**Table of refractive index at 589 nm and formation energy: crystals of three elements**

Calculated values of refractive index at 589 nm and formation energy follow for 7 crystals of three elements. Method: LAK. Program: VASP 6.6.1.

| crystal | refractive index at 589 nm | formation energy (eV/atom) |
|---|---|---|
| NbCo2Ag (Heusler) | 4.196 | 0.485 |
| NiIrGe2 (Pmc2_1) | 3.439 | -0.260 |
| MgGeP2 (I-42d) | 3.167 | -0.417 |
| CuInS2 (P-4m2) | 2.772 | -0.776 |
| YCuS2 (P-4m2) | 2.956 | -1.485 |
| ZnGeO3 (R3c) | 2.033 | -1.799 |
| ZnSiO3 (R3c) | 1.868 | -2.277 |

At the top of the range in refractive index at 589 nm stands NbCo2Ag, with 4.196. At the bottom stands ZnSiO3, with 1.868. A higher refractive index at 589 nm tends to go with a higher formation energy, though not in every case. YCuS2 goes against this. Its refractive index at 589 nm is higher than that of CuInS2 (2.956 against 2.772), yet its formation energy is lower (-1.485 eV/atom against -0.776 eV/atom).